Crystals of three elements and their calculated effective electron mass, formation energy, mean nearest-neighbour distance and minimum direct gap

For 13 crystals of three elements, the effective electron mass, formation energy, mean nearest-neighbour distance and minimum direct gap given below were calculated at the PBEsol level using VASP 6.6.1.

\begin{tabular}{lrrrr}
\hline
crystal & electron mass (mₑ) & formation energy (eV/atom) & mean nearest-neighbour distance (Å) & minimum direct gap (eV) \\
\hline
Ga5BAs6 (Pmm2) & 0.1 & -0.198 & 2.324 & 0.5 \\
MgZn4O5 (P6\_3mc) & 0.2 & -1.734 & 1.973 & 1.0 \\
CdPb2Se3 (P-3m1) & 0.2 & -0.509 & 2.939 & 0.4 \\
HfGa4O8 (C2/m) & 0.3 & -2.336 & 1.894 & 2.9 \\
Si2SnN4 (Imma) & 0.4 & -0.536 & 1.865 & 1.7 \\
Cs2ClF (P4/mbm) & 0.4 & -2.284 & 3.014 & 4.8 \\
Sc2BN3 (P6\_3mc) & 0.4 & -1.079 & 1.818 & 2.7 \\
RbLiF2 (C2/c) & 0.5 & -2.817 & 2.075 & 6.4 \\
Sc5InN6 (P-6m2) & 0.6 & -1.600 & 2.139 & 1.4 \\
HfSi3O8 (P3m1) & 0.7 & -2.945 & 1.639 & 4.6 \\
SnSiO4 (Ima2) & 0.7 & -2.045 & 1.722 & 2.5 \\
Ba2Nb2O7 (Cmc2\_1) & 0.9 & -3.042 & 2.042 & 2.7 \\
YNbO4 (P-42\_1m) & 1.3 & -3.192 & 2.004 & 2.7 \\
\hline
\end{tabular}

In terms of effective electron mass, YNbO4 (1.3 mₑ) and Ga5BAs6 (0.1 mₑ) mark the two ends of the range. Crystals with a higher formation energy tend to have a smaller effective electron mass. Sc5InN6 and HfGa4O8 run against this tendency. The formation energy of Sc5InN6 is higher (-1.600 eV/atom against -2.336 eV/atom), yet its effective electron mass is larger (0.6 mₑ against 0.3 mₑ). The 6 crystals that contain oxygen have a mean effective electron mass of 0.7 mₑ, compared with 0.4 mₑ for the rest.